## Calculated quasiparticle mass enhancement, maximum lasting d-shell moment and Sommerfeld coefficient for crystals that contain aluminium

In this experiment 10 crystals that contain aluminium were calculated with PBEsol+DMFT in w2dynamics, and their quasiparticle mass enhancement, maximum lasting d-shell moment and Sommerfeld coefficient are set out below. No relaxation was performed at this stage. The structures had already been relaxed with r2SCAN. DMFT describes the paramagnet at 600 K.

```
crystal  structure  mass enhancement  max. lasting moment of a d shell (μB)  Sommerfeld coefficient γ (mJ/(K²·mol of atoms))
TiAlCu        Imma              1.42                                   0.54                                             5.40
Nb6AlGa       Pm-3              1.14                                   0.18                                             4.29
Mn2Al       I4/mmm              1.47                                   0.36                                             2.99
Al2Co     I4_1/amd              1.29                                   0.16                                             1.95
HfAlNi2    Heusler              1.23                                   0.09                                             1.94
TiTaAlW       P4mm              1.04                                   0.08                                             1.57
Ti3AlC       Pm-3m              1.18                                   0.12                                             1.52
AlNiCu2     P4/mmm              1.16                                   0.06                                             1.35
Al3Ni         Pmmm              1.10                                   0.05                                             0.99
Al5Mo       P6_322              1.06                                   0.02                                             0.43
```

On the whole, the maximum lasting d-shell moment is larger where the quasiparticle mass enhancement is larger. The tendency fails for HfAlNi2 relative to Nb6AlGa: the quasiparticle mass enhancement is larger for HfAlNi2 (1.23, as against 1.14), whereas the maximum lasting d-shell moment is smaller (0.09 μB, as against 0.18 μB). Another exception is found for Al3Ni and TiTaAlW. The quasiparticle mass enhancement of Al3Ni (1.10) is larger than that of TiTaAlW (1.04), whereas the maximum lasting d-shell moment of Al3Ni, at 0.05 μB, is smaller than the 0.08 μB obtained for TiTaAlW. Of the crystals in the table, Mn2Al has the largest quasiparticle mass enhancement, at 1.47, and TiTaAlW the smallest, at 1.04.